### Minimum direct gap and mean nearest-neighbour distance of sheets that contain selenium

For 17 sheets that contain selenium, minimum direct gap and mean nearest-neighbour distance were calculated with LDA using GPAW. The results are tabulated below.

```
crystal                               form  minimum direct gap (eV)  mean nearest-neighbour distance (Å)
SnBiSbSe4                     single layer                    0.748                                2.846
TaReSe4                       single layer                    1.342                                2.498
WMo3Se4S4                     single layer                    1.686                                2.418
PbSb2Te2Se2                   single layer                    0.252                                2.906
GeBi2Te3Se                    single layer                    0.922                                2.926
GeSb2Te3Se                    single layer                    0.745                                2.873
GaInSe2               parallel, Se over In                    1.141                                2.529
GeSe         turned 180°, Ge over a hollow                    1.652                                2.519
Pt3Se5S                       single layer                    1.389                                2.440
ScInSe3                       single layer                    1.976                                2.629
HfSe2                             3 layers                    1.228                                2.635
ScGe2SbSe5                    single layer                    0.683                                2.701
Bi3SbSe6                      single layer                    1.038                                2.822
GeBi2Te2Se2                   single layer                    0.432                                2.865
GaSe                  parallel, Se over Se                    1.834                                2.428
SbAsTeSe2                     single layer                    0.849                                2.737
WTeSe                 parallel, Se over Te                    0.998                                2.573
```

Where the minimum direct gap is larger, the mean nearest-neighbour distance is mostly smaller. The trend does not hold for GeBi2Te3Se and ScGe2SbSe5. With 0.922 eV against 0.683 eV, the minimum direct gap of GeBi2Te3Se is larger, while its mean nearest-neighbour distance, 2.926 Å against 2.701 Å, is larger. Of the crystals listed, ScInSe3 has the largest minimum direct gap (1.976 eV) and PbSb2Te2Se2 the smallest minimum direct gap (0.252 eV). Of the crystals listed, 6 contain tellurium. Their mean minimum direct gap is 0.700 eV, compared with 1.338 eV for the others.